# Table of crystals of four elements with minimum direct gap, formation energy and volume per atom

This table holds minimum direct gap, formation energy and volume per atom of 10 crystals of four elements. None of it is measured. I calculated everything with r2SCAN in the unnamed code. Unlike the other columns, the mean atomic mass needs no calculation. The formula gives it.

```json
[
  {"crystal": "LiSiBO4 (I-4)", "minimum direct gap (eV)": 7.9, "mean atomic mass (u)": 15.7, "formation energy (eV/atom)": -2.773, "volume per atom (Å³)": 9.4},
  {"crystal": "Zr2BiAs3S12 (Pm)", "minimum direct gap (eV)": 1.0, "mean atomic mass (u)": 55.6, "formation energy (eV/atom)": -0.541, "volume per atom (Å³)": 29.4},
  {"crystal": "CsKNb2O6 (R3m)", "minimum direct gap (eV)": 3.3, "mean atomic mass (u)": 45.4, "formation energy (eV/atom)": -2.644, "volume per atom (Å³)": 14.1},
  {"crystal": "Sc2GaInO6 (P-6m2)", "minimum direct gap (eV)": 3.2, "mean atomic mass (u)": 37.0, "formation energy (eV/atom)": -2.811, "volume per atom (Å³)": 12.0},
  {"crystal": "GeBi2Te2Se2 (Imm2)", "minimum direct gap (eV)": 0.3, "mean atomic mass (u)": 129.1, "formation energy (eV/atom)": -0.163, "volume per atom (Å³)": 32.1},
  {"crystal": "SrCdSn2P4 (I-4)", "minimum direct gap (eV)": 0.6, "mean atomic mass (u)": 70.2, "formation energy (eV/atom)": -0.322, "volume per atom (Å³)": 28.0},
  {"crystal": "YSc2InN4 (I4/mmm)", "minimum direct gap (eV)": 1.1, "mean atomic mass (u)": 43.7, "formation energy (eV/atom)": -1.491, "volume per atom (Å³)": 12.6},
  {"crystal": "ScZn2Te3Cl (P-6m2)", "minimum direct gap (eV)": 0.9, "mean atomic mass (u)": 84.9, "formation energy (eV/atom)": -0.707, "volume per atom (Å³)": 24.2},
  {"crystal": "K3NaTe2O8 (P-3m1)", "minimum direct gap (eV)": 3.3, "mean atomic mass (u)": 37.4, "formation energy (eV/atom)": -1.508, "volume per atom (Å³)": 17.3},
  {"crystal": "ZrHfSi2O8 (C2/m)", "minimum direct gap (eV)": 3.2, "mean atomic mass (u)": 37.8, "formation energy (eV/atom)": -3.138, "volume per atom (Å³)": 12.7}
]
```

A larger volume per atom tends to go with a higher formation energy, though not in every case. One exception: CsKNb2O6 has a larger volume per atom than YSc2InN4, 14.1 Å³ against 12.6 Å³, but its formation energy is lower, −2.644 eV/atom against −1.491 eV/atom. I also find ZrHfSi2O8 and LiSiBO4 out of line. With 12.7 Å³ for ZrHfSi2O8 and 9.4 Å³ for LiSiBO4, ZrHfSi2O8 has the larger volume per atom. Its formation energy, −3.138 eV/atom, is still lower than that of LiSiBO4, −2.773 eV/atom. Compare YSc2InN4 and ZrHfSi2O8: volume per atom 12.6 Å³ and 12.7 Å³, nearly equal. Formation energy −1.491 eV/atom and −3.138 eV/atom, clearly apart. The 5 crystals that contain oxygen have a mean formation energy of −2.575 eV/atom. The others average −0.645 eV/atom.